Volume per atom, band gap on the k-point mesh and formation energy of crystals that contain oxygen

We calculate the volume per atom, band gap on the k-point mesh and formation energy of 6 crystals that contain oxygen with PBE+U, running VASP, and collect the results in this table. A gap below 0.1 eV counts as zero. We derive the mean atomic mass from the chemical formula, not from the calculations.

```
crystal      structure  volume per atom (Å³)  mean atomic mass (u)  gap on the k-point mesh (eV)  formation energy (eV/atom)
RbCrPbO4          Pnma                 17.86                  58.4                           1.1                      -1.827
Ba5Cr4CoO14      P-3m1                 14.55                  49.1                           0.0                      -2.548
ZnCrFeO4          Imma                 10.98                  33.9                           2.2                      -2.013
Sr6V5O15            P1                 13.94                  39.2                           0.6                      -2.888
Ca2CrIrO6          P-1                 11.59                  42.0                           0.0                      -2.405
NbMn2SbO6         Cmcm                 15.99                  42.1                           2.1                      -2.297
```

RbCrPbO4 has the largest volume per atom in the table, at 17.86 Å³, and ZnCrFeO4 has the smallest, at 10.98 Å³. A higher mean atomic mass generally goes with a larger volume per atom in this table. Compare Ba5Cr4CoO14 with NbMn2SbO6: Ba5Cr4CoO14 has a higher mean atomic mass (49.1 u against 42.1 u), and still its volume per atom is smaller (14.55 Å³ against 15.99 Å³). With mean atomic masses of 42.0 u and 42.1 u, Ca2CrIrO6 and NbMn2SbO6 are almost alike in this respect. Their volumes per atom, 11.59 Å³ and 15.99 Å³, are not.